# Calculated maximum shift of a host atom and defect formation energy of point defects in crystals that contain titanium

Each row of the table corresponds to one of 20 point defects in crystals that contain titanium and gives its maximum shift of a host atom and defect formation energy. The values were calculated with PBE using the unnamed code.

| crystal | crystal structure | defect | max. shift of a host atom (Å) | defect formation energy (eV) |
|---|---|---|---|---|
| Ti3CN2 | P-3m1 | N vacancy, cell of 23 atoms | 0.073 | 2.475 |
| ZrHfTi2O8 | I-4 | O vacancy (site 2 of 2), cell of 23 atoms | 0.208 | 5.457 |
| Ti2C | Fd-3m | Ti vacancy, cell of 23 atoms | 0.069 | 3.828 |
| Zr3TiN2 | Amm2 | Zr vacancy (site 1 of 2), cell of 23 atoms | 0.143 | 3.343 |
| Ti3WCN | Imm2 | H interstitial, cell of 31 atoms | 0.017 | -0.462 |
| ZrTi3Si4 | Cmc2_1 | Zr vacancy, cell of 31 atoms | 0.182 | 3.393 |
| Zr2HfTiSi4O16 | C2 | O vacancy (site 3 of 8), cell of 23 atoms | 0.219 | 5.405 |
| ZrTiTe2Se2 | – | Se-on-Te antisite (next to 1 Ti and 2 Zr), sheet, cell of 36 atoms | 0.054 | -0.643 |
| HfTi3O8 | Pm | O vacancy (site 2 of 8), cell of 23 atoms | 0.306 | 6.138 |
| ZrHf5TiN7 | R3m | N vacancy (site 5 of 7), cell of 41 atoms | 0.044 | 2.947 |
| Ti2CoNiSi8 | Cmmm | Ti vacancy, cell of 23 atoms | 0.107 | 3.934 |
| ZrTi3O8 | C222 | O vacancy (site 1 of 3), cell of 35 atoms | 0.282 | 4.526 |
| MgTiSnTe4 | – | Ti vacancy, sheet, cell of 27 atoms | 0.474 | 1.781 |
| Y3Ti3Al2C2 | P4mm | Ti interstitial, cell of 31 atoms | 1.091 | 1.034 |
| TiW2B6 | R-3m | W vacancy, cell of 35 atoms | 0.128 | -0.620 |
| TiGaCl6 | – | Ti vacancy, sheet, cell of 31 atoms | 0.984 | 3.295 |
| TiO2 | Fd-3m | Ti vacancy, cell of 23 atoms | 0.025 | 8.155 |
| TiSiGe | C2/c | Ge-on-Ti antisite, cell of 36 atoms | 0.132 | 4.113 |
| Ti2Mo2CN | I-4m2 | Ti vacancy, cell of 29 atoms | 0.106 | 3.240 |
| Ti2TaVSi4 | Pmm2 | Si-on-Ti antisite (next to 8 Si and 4 V), cell of 32 atoms | 0.178 | 2.032 |

The maximum shift of a host atom is largest for the Ti interstitial in Y3Ti3Al2C2, with 1.091 Å, and smallest for the H interstitial in Ti3WCN, with 0.017 Å. There is no evident connection between the maximum shift of a host atom and the defect formation energy of the crystals listed here.

Every defect is treated as neutral, and its energy is given for the exchange of atoms with the pure elements.